Below: effective electron mass and band gap for 9 crystals of three elements, as calculated with LDA in CP2K 2026.2. Before these runs, the structures had been relaxed using PBEsol. Mean atomic mass was not a result of the runs. It was worked out from each formula.

| crystal | structure | electron mass (mₑ) | band gap (eV) | mean atomic mass (u) |
|---|---|---|---|---|
| MgTlCl3 | P6_3/mmc | 0.55 | 4.059 | 67.0 |
| Y3InN4 | I4/mmm | 0.26 | 0.752 | 54.7 |
| MgIn2S4 | spinel | 0.15 | 1.601 | 54.6 |
| Y3AlN4 | P3m1 | 0.33 | 1.642 | 43.7 |
| ZrSiC2 | R3m | 0.47 | 0.924 | 35.8 |
| AlSbO4 | P3_121 | 0.47 | 2.645 | 35.5 |
| ScGaO3 | Cm | 0.41 | 2.756 | 32.5 |
| InB3N4 | P-43m | 0.89 | 3.426 | 25.4 |
| Si2GeO6 | C222 | 0.68 | 4.500 | 25.0 |

The effective electron mass ranged from 0.15 mₑ for MgIn2S4 up to 0.89 mₑ for InB3N4. In most cases, a crystal with a larger effective electron mass also showed a larger band gap. ZrSiC2 and Y3AlN4 were one exception. Although ZrSiC2 had the larger effective electron mass (0.47 mₑ, against 0.33 mₑ for Y3AlN4), its band gap of 0.924 eV was smaller than the 1.642 eV of Y3AlN4. The band gaps were calculated with LDA, which usually gives smaller values than measurement.